**Computed effective hole mass and minimum direct gap of crystals that contain aluminium**

For 10 crystals that contain aluminium, the effective hole mass and minimum direct gap were calculated with PBE using Elk, and the results are collected in the table. Before these calculations, the structures were relaxed with PBEsol.

```
crystal             hole mass (mₑ)  minimum direct gap (eV)
GaAlSb2 (P-4m2)                0.1                     0.54
Al2SbP (P-4m2)                 0.2                     0.64
Al2SbAs (P-4m2)                0.2                     0.74
Al4Sb3As (P-43m)               0.2                     0.96
Al3InAs2P2 (P-4m2)             0.3                     1.33
AlAs (wurtzite)                0.3                     1.77
Al3AsP2 (I-4m2)                0.3                     1.87
YAlN2 (R-3m)                   0.5                     2.09
Al3AsP2 (P3m1)                 0.3                     2.41
AlP (zinc blende)              0.3                     3.26
```

AlP gave the largest minimum direct gap of all the crystals listed (3.26 eV), and GaAlSb2 gave the smallest minimum direct gap (0.54 eV). A larger minimum direct gap tended to go with a larger effective hole mass in this set.

Comparing AlP with YAlN2 went against the tendency: the minimum direct gap of AlP was larger (3.26 eV against 2.09 eV), yet its effective hole mass was smaller (0.3 mₑ against 0.5 mₑ). Among the crystals in the table, 4 contain antimony. Their mean minimum direct gap came to 0.72 eV, while the remaining crystals averaged 2.12 eV.